**Crystals of space group Pmm2: calculated density of states near the Fermi level and formation energy**

We calculated the density of states near the Fermi level and formation energy of 17 crystals of space group Pmm2 with PBEsol as implemented in GPAW, and the table that follows reports the values obtained. The mean atomic mass is included for comparison. It follows from the formula and is not an outcome of the calculations. Whether every one of these crystals can be made is not something these calculations reveal, and some of them exist only on paper.

| crystal | DOS within 0.2 eV of the Fermi level (states/eV per atom) | formation energy (eV/atom) | mean atomic mass (u) |
|---|---|---|---|
| SiSn2C | 0.323 | 0.45 | 69 |
| HfSiSnC | 0.693 | 0.38 | 84 |
| ZrTiTaV | 1.481 | 0.14 | 93 |
| Cu3Ag3SnP | 0.244 | 0.10 | 83 |
| Zn5Cd3 | 0.259 | 0.09 | 83 |
| Cd3Ag3Sn2 | 0.320 | 0.02 | 112 |
| Zn3SbP | 0.173 | 0.00 | 70 |
| AgAuPd2 | 0.547 | -0.05 | 129 |
| GaCu6Sn | 0.281 | -0.07 | 71 |
| GaCu6Ge | 0.279 | -0.09 | 65 |
| GaCu6Si | 0.272 | -0.12 | 60 |
| TiNbAl2Co4 | 0.929 | -0.28 | 54 |
| CdSnTeSe | 0.145 | -0.33 | 109 |
| Zn3In2Pt3 | 0.310 | -0.34 | 126 |
| YGaH2Se2 | 0.449 | -0.56 | 53 |
| Sc2GaAuGe2 | 0.452 | -0.62 | 84 |
| CsAlTeS | 0.093 | -0.81 | 80 |

Comparing the formation energy with the density of states near the Fermi level, we find no consistent pattern in these data. At the upper end of the density of states near the Fermi level values stands ZrTiTaV with 1.481 states/eV per atom, and at the lower end stands CsAlTeS with 0.093 states/eV per atom.